Calculated formation energy and mean nearest-neighbour distance of crystals that contain zirconium

Calculations with PET-MAD-S 1.6 in UPET 0.3.1 provided the formation energy and mean nearest-neighbour distance of 10 crystals that contain zirconium, which are listed in the table below. The mean atomic mass follows from the chemical formula, so it does not depend on the calculations.

\begin{tabular}{lrrrr}
\hline
crystal & structure & formation energy (eV/atom) & mean nearest-neighbour distance (Å) & mean atomic mass (u) \\
\hline
ZrSi3Ge2C2 & Pmm2 & 0.118 & 2.06 & 43.1 \\
ZrTa3Nb2Sn2 & Pmm2 & -0.163 & 2.73 & 132.2 \\
Zr3Ta3Sn2 & Pmm2 & -0.211 & 2.77 & 131.7 \\
ZrZn2 & cubic Laves & -0.358 & 2.74 & 74.0 \\
ZrHf2VSi4 & Pmm2 & -0.430 & 2.60 & 76.4 \\
ZrNb3C4 & R-3m & -0.794 & 2.26 & 52.2 \\
Zr3TiN2 & Imma & -1.401 & 2.18 & 58.3 \\
ZrTiN2 & R3m & -1.623 & 2.02 & 41.8 \\
ZrHfTi2N4 & P2/m & -1.937 & 2.18 & 52.7 \\
Zr3HfTiN5 & Imm2 & -1.945 & 2.23 & 57.0 \\
\hline
\end{tabular}

A crystal with a higher mean atomic mass usually also has a larger mean nearest-neighbour distance, with some exceptions. The comparison of Zr3TiN2 with ZrNb3C4 departs from the trend: the mean atomic mass is 58.3 u for Zr3TiN2 and 52.2 u for ZrNb3C4, but the mean nearest-neighbour distance is 2.18 Å and 2.26 Å, so Zr3TiN2 has the smaller value. Among these crystals, Zr3Ta3Sn2 has the largest mean nearest-neighbour distance, at 2.77 Å, and ZrTiN2 the smallest, at 2.02 Å.